Calculated values: Young's modulus, transverse speed of sound and formation energy of crystals of space group P4/mmm that contain nickel

All values below are calculated results, not measurements: Young's modulus, transverse speed of sound and formation energy of 12 crystals of space group P4/mmm that contain nickel, obtained with PET-OMat-S using UPET 0.3.1.

```
crystal     Young's modulus (GPa)  transverse speed of sound (km/s)  formation energy (eV/atom)
Al4Ni3Cu                      176                             3.388                       -0.55
Co2NiRuSi8                    150                             3.305                       -0.39
CoNi2RuSi8                    132                             3.086                       -0.39
LiAl3Ni12                     196                             3.178                       -0.31
AlFeNi2                       194                             3.234                       -0.31
AlNi6Pt                       218                             2.853                       -0.24
MnFeNi6                       237                             3.284                       -0.11
FeNiIr2                       317                             2.788                       -0.04
NiMo                          237                             3.022                        0.01
NiIr3                         425                             2.952                        0.02
NiIr                          322                             2.753                        0.05
NiHg2                          78                             1.542                        0.09
```

Of all entries, NiHg2 has the highest formation energy, at 0.09 eV/atom. Al4Ni3Cu has the lowest, at -0.55 eV/atom. As transverse speed of sound goes up, formation energy mostly goes down: entries with a higher transverse speed of sound usually show a lower formation energy. The tendency breaks for MnFeNi6 and CoNi2RuSi8. Although the transverse speed of sound of MnFeNi6 (3.284 km/s) is higher than that of CoNi2RuSi8 (3.086 km/s), the formation energy of MnFeNi6 (-0.11 eV/atom) is higher than that of CoNi2RuSi8 (-0.39 eV/atom). Co2NiRuSi8 and MnFeNi6 have nearly the same transverse speed of sound (3.305 km/s and 3.284 km/s) but clearly different formation energy (-0.39 eV/atom and -0.11 eV/atom).